## Calculated volume per atom, shear modulus and bulk modulus of crystals of space group C2/m

The table below collects the calculated volume per atom, shear modulus and bulk modulus of 8 crystals of space group C2/m, obtained with SevenNet-0 in SevenNet 0.13.0. Unlike the other columns, the mean atomic mass comes from the formula, not from the calculations. Calculations of this kind do not show whether all of these crystals can be made, and some of them exist only on paper.

| crystal | volume per atom (Å³) | mean atomic mass (u) | shear modulus (GPa) | bulk modulus (GPa) |
|---|---|---|---|---|
| Na6I5Cl | 32.50 | 67.32 | 7.3 | 15.2 |
| Zn2Al3 | 16.19 | 42.34 | 8.6 | 60.0 |
| Li3ZnCo2O6 | 8.71 | 25.00 | 30.5 | 89.7 |
| Li4HgGeO4 | 11.26 | 36.50 | 37.5 | 68.9 |
| La8TeSe2SO8 | 21.19 | 77.84 | 38.1 | 79.1 |
| TaZn2N3 | 10.48 | 58.96 | 52.2 | 191.3 |
| MgGeO3 | 11.29 | 28.99 | 63.7 | 113.6 |
| YSc2N3 | 12.66 | 36.81 | 102.5 | 192.8 |

At the top of the range in volume per atom stands Na6I5Cl with 32.50 Å³, while Li3ZnCo2O6, with 8.71 Å³, sits at the bottom. A higher mean atomic mass is, for the most part, accompanied by a larger volume per atom. Against this tendency, TaZn2N3 has a higher mean atomic mass than MgGeO3 (58.96 u against 28.99 u) but a smaller volume per atom (10.48 Å³ against 11.29 Å³).